For 6 films with (010) faces, the table gives the surface energy and density of states near the Fermi level. These are calculated values, obtained with PW91 in SIESTA.

| crystal | crystal structure | film | surface energy (J/m²) | DOS within 0.2 eV of the Fermi level (states/eV per atom) |
|---|---|---|---|---|
| V3Ga(010) | Cmmm | 8.3 Å | 1.76 | 1.00 |
| AlMo3(010) | Immm | 6.6 Å | 2.51 | 0.92 |
| PtIrSi2(010) | P2_1/m | 3.5 Å | 1.49 | 0.51 |
| NiIrGe2(010) | P2_1/m | 3.6 Å | 1.23 | 0.66 |
| RuWO4(010) | Cmmm | 10.3 Å | 1.02 | 0.48 |
| YPt(010) | Pnma | 9.0 Å | 1.46 | 0.57 |

Crystals with a higher density of states near the Fermi level mostly have a higher surface energy as well. NiIrGe2(010) and PtIrSi2(010) go against the tendency. Although the density of states near the Fermi level of NiIrGe2(010) is higher (0.66 states/eV per atom versus 0.51 states/eV per atom), its surface energy is lower than that of PtIrSi2(010) (1.23 J/m² versus 1.49 J/m²). The surface energy ranges from 1.02 J/m² for RuWO4(010) up to 2.51 J/m² for AlMo3(010).